## Point defects in crystals that contain nitrogen: maximum atomic spin moment and maximum gap near the Fermi level

Below are the maximum atomic spin moment and maximum gap near the Fermi level of 10 point defects in crystals that contain nitrogen. All values come from PBE0 calculations run in the unnamed code. All structures come from an earlier relaxation with r2SCAN.

| crystal | crystal structure | defect | max. spin moment of an atom (μB) | max. gap near the Fermi level (eV) |
|---|---|---|---|---|
| AlGa2In3N6 | P3m1 | Fe-doped, cell of 36 atoms | 3.760 | 1.9 |
| CuPN2 | I-42d | Te-doped, cell of 32 atoms | 0.199 | 1.7 |
| InAlN2 | I-42d | In vacancy, cell of 31 atoms | 0.175 | 0.8 |
| CaCN2 | R-3m | Cu interstitial, cell of 53 atoms | 0.038 | 2.6 |
| AlBN2 | Pmc2_1 | Pb-doped, cell of 32 atoms | 0.194 | 2.2 |
| InN | wurtzite | In vacancy, cell of 35 atoms | 0.647 | 0.6 |
| GaAlN2 | P3m1 | 8.33% Zn | 0.236 | 3.5 |
| ScInN2 | P3m1 | C-doped, cell of 36 atoms | 0.492 | 2.2 |
| YSc3AlN5 | Cm | N interstitial, cell of 51 atoms | 0.155 | 1.6 |
| ScAlN2 | Pna2_1 | Al vacancy, cell of 31 atoms | 0.533 | 1.9 |

Ranked by maximum gap near the Fermi level, GaAlN2 with 8.33% Zn stands at the top with 3.5 eV and the In vacancy in InN at the bottom with 0.6 eV. No clear connection between maximum atomic spin moment and maximum gap near the Fermi level appears in these results. On average, the maximum gap near the Fermi level comes to 1.4 eV for the 4 crystals that contain indium, against 2.2 eV for the rest.